## Calculated formation energies of crystals that contain magnesium

The following table gives the formation energies of 8 crystals that contain magnesium, as calculated in VASP 6.6.1 with PBEsol. The mean atomic mass column follows from the chemical formula and does not depend on the calculations.

| crystal | formation energy (eV/atom) | mean atomic mass (u) |
|---|---|---|
| MgZn2Au (Heusler) | −0.2359 | 88 |
| MgHgS2 (P4/mmm) | −0.7268 | 72 |
| Mg2Sn3SeS4 (Imm2) | −0.7824 | 61 |
| LaLuMgO4 (I4mm) | −3.2207 | 57 |
| MgAlIn3CdO8 (R3m) | −1.9730 | 45 |
| Mg3Zn5O8 (Pm) | −1.9503 | 33 |
| Mg2ZnCuO4 (P4/mmm) | −1.9041 | 30 |
| MgZnSi2O6 (C2/c) | −2.5869 | 24 |

The formation energy ranges from −3.2207 eV/atom for LaLuMgO4 to −0.2359 eV/atom for MgZn2Au. The formation energy and the mean atomic mass mostly move in the same direction. A crystal with a higher formation energy usually also has a higher mean atomic mass. Compare Mg2ZnCuO4 and LaLuMgO4: the formation energy is higher for Mg2ZnCuO4 (−1.9041 eV/atom as opposed to −3.2207 eV/atom), yet the mean atomic mass of Mg2ZnCuO4 is lower, at 30 u against 57 u.